Table of densities for crystals of space group Cmcm that contain phosphorus

Here we look at 11 crystals of space group Cmcm that contain phosphorus. Their densities were calculated with PET-MAD-S 1.6 in UPET and are given in the table. The mean atomic mass in the table is not a result of the calculations. It follows directly from the formula.

```
crystal  mean atomic mass (u)  density (g/cm³)
K4P3                       36             1.98
K4SbP2                     49             2.45
Na2CuP                     35             3.02
GaIn2P3                    65             4.70
Ca2AuP                     77             4.86
Na2AuP                     68             5.28
Sr2AuP                    101             5.40
BiPO4                      51             6.26
MoP                        63             7.63
Au2SiP2                    97             8.16
Au2PbP2                   133            10.41
```

The density spans from 1.98 g/cm³ for K4P3 to 10.41 g/cm³ for Au2PbP2. The density and the mean atomic mass mostly rise together here. BiPO4 and Ca2AuP go against this. Although BiPO4 has the higher density of the two, 6.26 g/cm³ against 4.86 g/cm³, its mean atomic mass is lower, 51 u against 77 u. The lower density of Ca2AuP compared with BiPO4 comes from the space its atoms occupy. Its volume per atom is 26.30 Å³, against 13.43 Å³ for BiPO4, and since density is the mean atomic mass over the volume per atom, this outweighs the heavier atoms of Ca2AuP. Taking only the 5 crystals that contain gold, we get a mean density of 6.82 g/cm³. The other crystals give 4.34 g/cm³.